This table covers 15 films with (010) faces that contain phosphorus. For each crystal it gives electron affinity and band gap. The values come from PBE calculations run in GPAW. The calculations start from structures that had already been relaxed with PBEsol.

```
crystal           crystal structure    film  electron affinity (eV)  band gap (eV)
GaInAsP(010)                     Cm   8.1 Å                     3.8            1.2
Al2AsP(010)                  Pmc2_1   6.8 Å                     3.9            1.4
Ga2InP3(010)                   Imm2   5.9 Å                     5.1            0.2
AlGaIn2P4(010)                   Cm   8.0 Å                     3.7            1.8
AlGa5P6(010)                     Cm  17.3 Å                     4.3            1.1
AlInP2(010)                  Pmc2_1  20.8 Å                     3.9            1.4
Al2GaInP4(010)                   Cm   5.9 Å                     5.0            0.5
AlGaInP3(010)                    Cm   3.9 Å                     3.7            2.0
In4SbAsP2(010)                   Cm   8.6 Å                     3.7            1.1
Al3Ga2As2P3(010)                 Cm   7.8 Å                     4.2            1.2
In3SbAsP(010)                  Imm2  10.9 Å                     4.1            0.5
Al6Sb3AsP2(010)                  Cm  12.4 Å                     4.1            0.6
AlGa2AsP2(010)                   Cm   5.9 Å                     5.0            0.4
Ga2AsP(010)                      Cm  17.6 Å                     3.7            1.2
Al3GaP4(010)                     Cm   5.8 Å                     4.5            1.2
```

In this table, a larger band gap tends to go with a smaller electron affinity. The tendency has exceptions. The tendency does not hold for every pair. For Al2AsP(010), the band gap is larger than for In4SbAsP2(010) (1.4 eV and 1.1 eV), but the electron affinity is larger (3.9 eV and 3.7 eV).